Using VASP 6.6.1 with PBEsol, we calculated the formation energy and minimum direct gap of 16 crystals of space group F-43m. The table summarizes the values. No calculation was needed for the mean atomic mass, since it follows from the formula.

```
crystal     mean atomic mass (u)  formation energy (eV/atom)  minimum direct gap (eV)
HfSn5N8                       63                       −0.23                      0.8
Li2AgSb                       61                       −0.48                      0.3
HfSi5N8                       31                       −1.12                      3.4
MgSc4ZnSe8                    64                       −1.48                      0.4
NaLaCo4O8                     38                       −1.55                      1.0
CsLiMoO4                      43                       −2.23                      4.6
CsRbNiF6                      43                       −2.24                      1.8
BaNaZrBiO6                    56                       −2.29                      1.5
NaInGeF6                      36                       −2.42                      4.0
BaNaCeAsO6                    47                       −2.43                      1.7
SrCaHfPbO6                    61                       −2.52                      2.6
CsCaHfNbO6                    54                       −2.90                      2.4
Mg4HfSiO8                     31                       −2.96                      4.3
CaMgAl4O8                     21                       −3.05                      4.7
NaLaHfTiO6                    48                       −3.19                      2.4
BaSrZrTiO6                    46                       −3.31                      2.4
```

The minimum direct gap and the mean atomic mass mostly move in opposite directions. A crystal with a larger minimum direct gap usually has a lower mean atomic mass. One exception: SrCaHfPbO6 has a larger minimum direct gap than NaLaCo4O8 (2.6 eV against 1.0 eV), while the mean atomic mass of SrCaHfPbO6 is higher (61 u against 38 u). At the upper end of the minimum direct gap values is CaMgAl4O8, with 4.7 eV. At the lower end is Li2AgSb, with 0.3 eV. Calculations of this kind do not show whether all of these crystals can be made, and some of them exist only on paper.